For 17 crystals that contain cobalt, the densities of states near the Fermi level were calculated with PW91, using GPAW 26.7.0. The results are given in the following table. The atomic positions and cell shapes were taken from an earlier relaxation with PBEsol. The mean atomic mass given in the table was not a result of the calculations but followed directly from the chemical formula.

\begin{tabular}{lrr}
\hline
crystal & mean atomic mass (u) & DOS within 0.2 eV of the Fermi level (states/eV per atom) \\
\hline
CrCoTeSe (P3m1) & 79 & 0.44 \\
ZrCoSiGe (Pm) & 63 & 0.54 \\
NbCoIrRu (Pmmm) & 111 & 0.80 \\
Al5CoW2 (P4/mmm) & 70 & 0.41 \\
CoIrRuW (Pmmm) & 134 & 0.52 \\
CoNiIrSi6 (I4mm) & 53 & 0.28 \\
TaCo3 (Cu3Au type) & 89 & 0.90 \\
Fe2Co4GePb (P4/mmm) & 78 & 0.74 \\
Co6GeSnC2 (P4/mmm) & 57 & 0.82 \\
Co3Au3Sn2 (P-6m2) & 126 & 1.04 \\
Ti3Co5 (Im-3m) & 55 & 1.41 \\
Al4CoCu (P4/mmm) & 38 & 0.49 \\
MnCoNi6 (P4/mmm) & 58 & 1.16 \\
Al4CoCu3 (P3m1) & 45 & 0.53 \\
CoGe (zinc blende) & 66 & 0.61 \\
Mn2Co3Au3 (P-4m2) & 110 & 0.77 \\
GaCoCuSb (Pmc2\_1) & 78 & 0.34 \\
\hline
\end{tabular}

For these crystals, the density of states near the Fermi level was not a useful guide to the mean atomic mass, as the two showed no clear relation.